For 9 crystals that contain tellurium, I calculated the minimum direct gaps with SCAN in VASP 6.6.1, and the results are in the table below. Relaxation of the structures was done earlier, with LDA. The mean atomic mass in the table is not a calculated result. It follows directly from the formula.

| crystal | minimum direct gap (eV) | mean atomic mass (u) |
|---|---|---|
| Pb4Te2SeS (C2/m) | 0.628 | 149 |
| SnPbTe2 (R-3m) | 0.283 | 145 |
| Bi5SbTe5Se4 (Cm) | 0.181 | 141 |
| Cd3HgTe2Se2 (Pmm2) | 0.355 | 119 |
| Mg2Hg2Te2SeS (Pmm2) | 0.669 | 102 |
| Rb2Te (P6_3/mmc) | 2.297 | 100 |
| AlAgTe2 (I-42d) | 1.611 | 98 |
| Zn5TeSe4 (R3m) | 0.997 | 77 |
| Na2Cu2TeSe (P4mm) | 0.757 | 63 |

On the whole, the minimum direct gap falls as the mean atomic mass rises in this table. Rb2Te and Na2Cu2TeSe go the other way. The mean atomic mass is 100 u for Rb2Te and 63 u for Na2Cu2TeSe, so higher for Rb2Te, but the minimum direct gap of Rb2Te is larger, 2.297 eV against 0.757 eV.